Formation energy, volume per atom and density for a set of crystals that contain aluminium

For 13 crystals that contain aluminium, the formation energy, volume per atom and density were calculated with PBEsol using VASP. The results are collected in the following table. The mean atomic mass is not a product of the calculations. It is fixed by the chemical formula.

| crystal | formation energy (eV/atom) | volume per atom (Å³) | mean atomic mass (u) | density (g/cm³) |
|---|---|---|---|---|
| Al6O (R-3m) | −0.409 | 21.462 | 25.4 | 1.966 |
| ScAlN2 (P-4m2) | −1.507 | 12.305 | 25.0 | 3.372 |
| Al3Cu (P6_3/mmc) | 0.012 | 14.780 | 36.1 | 4.058 |
| Ti3Nb2Al11 (P4mm) | −0.402 | 15.630 | 39.1 | 4.158 |
| Al2Te3 (Cc) | −0.369 | 31.256 | 87.4 | 4.641 |
| Al3Cu2 (P-3m1) | −0.170 | 14.532 | 41.6 | 4.754 |
| Al5Ga3In2Sb10 (Pm) | −0.088 | 30.102 | 89.6 | 4.941 |
| AlGaIn3As5 (Cm) | −0.256 | 25.899 | 81.6 | 5.230 |
| AlGa5PN5 (P3m1) | −0.587 | 12.435 | 39.7 | 5.304 |
| AlGaInBiSb4 (Aem2) | 0.062 | 33.628 | 113.4 | 5.602 |
| AlGaAu2S4 (I-4) | −0.486 | 20.549 | 77.4 | 6.251 |
| AlGa2N3 (C2/c) | −0.575 | 9.049 | 34.7 | 6.375 |
| Al2CoIr (Pmma) | −0.590 | 12.780 | 76.3 | 9.911 |

AlGaInBiSb4 shows the largest volume per atom, 33.628 Å³, whereas AlGa2N3 shows the smallest, 9.049 Å³. Crystals with a higher mean atomic mass tend to have a larger volume per atom as well. The tendency does not hold for Al2CoIr and Al6O. Although the mean atomic mass of Al2CoIr is higher (76.3 u, compared with 25.4 u), its volume per atom of 12.780 Å³ is smaller than the 21.462 Å³ of Al6O. The 3 crystals that contain indium have a mean volume per atom of 29.876 Å³, the remaining ones a mean of 16.478 Å³.